The following volume per atom, elastic constant C12, transverse speed of sound and shear modulus of 8 crystals of three elements were calculated with MACE 0.3.16 at the MACE-MPA-0 level.

| crystal | structure | volume per atom (Å³) | C12 (GPa) | transverse speed of sound (km/s) | shear modulus (GPa) |
|---|---|---|---|---|---|
| Zn3Ga2O6 | R3m | 11.600 | 141 | 2.9 | 47 |
| FeNi2Pd | R3m | 12.555 | 133 | 2.9 | 79 |
| Ti2NbRu3 | P4/mmm | 15.039 | 123 | 2.8 | 72 |
| Ni2PdSi6 | I4/mmm | 14.450 | 116 | 2.4 | 30 |
| ZrAlCu2 | Heusler | 15.214 | 109 | 3.0 | 59 |
| Zr5Bi3Sb | P6_3/mcm | 23.363 | 73 | 2.2 | 48 |
| Sc5CoSb3 | P6_3/mcm | 21.292 | 60 | 2.5 | 35 |
| MgCdTe2 | P-3m1 | 27.874 | 40 | 1.5 | 14 |

The transverse speeds of sound span 1.5 km/s (MgCdTe2) to 3.0 km/s (ZrAlCu2). As a rule, though not strictly, shear moduli and transverse speeds of sound rise together in this table. Compare Zr5Bi3Sb with Sc5CoSb3: the shear modulus is 48 GPa against 35 GPa, while the transverse speed of sound is 2.2 km/s against 2.5 km/s, so the transverse speed of sound of Zr5Bi3Sb is lower despite its higher shear modulus.